### Calculated effective hole mass and mean nearest-neighbour distance of single layers that contain sulfur

For 10 single layers that contain sulfur, the effective hole mass and mean nearest-neighbour distance below were calculated with PBEsol using VASP.

\begin{tabular}{lrr}
\hline
crystal & hole mass (mₑ) & mean nearest-neighbour distance (Å) \\
\hline
Sc2Sb2Te2SeS3 & 0.182 & 2.67 \\
Zr3Se2S4 & 0.185 & 2.58 \\
Zr2Hf2Se3S5 & 0.187 & 2.56 \\
Zr4Se3S5 & 0.206 & 2.58 \\
HfS2 & 0.238 & 2.53 \\
Sn2Se3S & 0.378 & 2.65 \\
GaSBr & 0.432 & 2.44 \\
CdBiS2Cl & 0.436 & 2.50 \\
ZrSnS4 & 0.445 & 2.55 \\
Al2SeS & 2.458 & 2.38 \\
\hline
\end{tabular}

The mean nearest-neighbour distance mostly falls as the effective hole mass rises, being smaller in crystals whose effective hole mass is larger. Sn2Se3S and Zr2Hf2Se3S5 run against the tendency. Sn2Se3S has the larger effective hole mass, 0.378 mₑ against 0.187 mₑ, yet the larger mean nearest-neighbour distance, 2.65 Å against 2.56 Å. Another exception concerns ZrSnS4, whose effective hole mass of 0.445 mₑ is larger than the 0.432 mₑ of GaSBr, but whose mean nearest-neighbour distance of 2.55 Å is larger than the 2.44 Å of GaSBr.